The table below lists the substitution energy, distance to the site's neighbours and density of states near the Fermi level of 8 point defects in crystals that contain nitrogen, all calculated with PBEsol in VASP.

\begin{tabular}{lrrrrr}
\hline
crystal & crystal structure & defect & substitution energy (eV) & mean distance to neighbours (Å) & DOS within 0.4 eV of the Fermi level (states/eV per atom) \\
\hline
TaNbN & P31m & F-doped, cell of 27 atoms & 3.07 & 2.252 & 0.474 \\
TaWMoN3 & P3m1 & Nb-doped, cell of 24 atoms & -0.17 & 2.209 & 0.462 \\
Ti2Nb2CN3 & I4/mmm & Ta-doped, cell of 32 atoms & -0.03 & 2.148 & 0.430 \\
TaNb2CN2 & I4mm & P-doped, cell of 30 atoms & 2.75 & 2.443 & 0.412 \\
NbMoN2 & P-6m2 & W-doped, cell of 36 atoms & 0.26 & 2.158 & 0.411 \\
Ta3WN4 & P-6m2 & Bi-doped, cell of 32 atoms & 6.59 & 2.429 & 0.259 \\
Zr2HfCN2 & P3m1 & Pb-doped, cell of 24 atoms & 6.73 & 2.455 & 0.230 \\
NbMo2CN2 & P-6m2 & B-doped, cell of 24 atoms & -0.46 & 2.198 & 0.209 \\
\hline
\end{tabular}

Among these crystals, Pb-doped Zr2HfCN2 has the largest distance to the site's neighbours, 2.455 Å, and Ta-doped Ti2Nb2CN3 the smallest distance to the site's neighbours, 2.148 Å. In most cases, a larger distance to the site's neighbours goes together with a higher substitution energy. This does not hold for Nb-doped TaWMoN3 compared with W-doped NbMoN2. With a larger distance to the site's neighbours, 2.209 Å versus 2.158 Å, Nb-doped TaWMoN3 nonetheless has a lower substitution energy, -0.17 eV versus 0.26 eV.

In these calculations the defects carry no charge, and the energies are referenced to the pure elements, with which atoms are exchanged.